The table below lists the surface energy, band gap and ionisation energy of 11 films that contain aluminium, all calculated with PBEsol in VASP.

```
crystal            crystal structure   film  surface energy (J/m²)  band gap (eV)  ionisation energy (eV)
AlInB2Sb4(010)                    Cm  8.1 Å                   0.39            0.3                   4.694
AlGaInAs3(11-20)                P3m1  8.2 Å                   0.62            1.0                   5.115
Al3Ga2Sb4P(11-20)                R3m  4.2 Å                   0.50            1.4                   5.144
AlBPN(11-20)                     R3m  7.9 Å                   1.64            0.9                   5.160
AlGaIn2N4(11-20)                 R3m  8.3 Å                   1.45            0.6                   5.195
Al2GaSb2As(100)                 Imm2  4.2 Å                   0.53            1.4                   5.211
Al4GaSb4P(11-20)                 R3m  4.3 Å                   0.51            1.4                   5.222
Al2GaAs3(100)                  I-4m2  8.0 Å                   0.77            1.0                   5.255
Al4GaP5(100)                    Imm2  5.8 Å                   1.04            0.3                   5.567
Al3Ga2InN6(010)                   Cm  4.8 Å                   2.15            1.5                   5.696
Al2GaN3(11-20)                  P3m1  6.2 Å                   2.24            2.2                   5.784
```

The highest surface energy in the table is that of Al2GaN3(11-20), at 2.24 J/m². At the other end stands AlInB2Sb4(010), with 0.39 J/m². If we order the crystals by surface energy, the ionisation energy mostly increases along the list as well. Check AlBPN(11-20) and Al4GaSb4P(11-20) for yourself. AlBPN(11-20) has the higher surface energy (1.64 J/m², against 0.51 J/m² for Al4GaSb4P(11-20)), yet its ionisation energy (5.160 eV) is lower than that of Al4GaSb4P(11-20) (5.222 eV). Of the crystals in the table, 4 contain nitrogen. Their mean surface energy is 1.87 J/m², compared with 0.62 J/m² for all the others.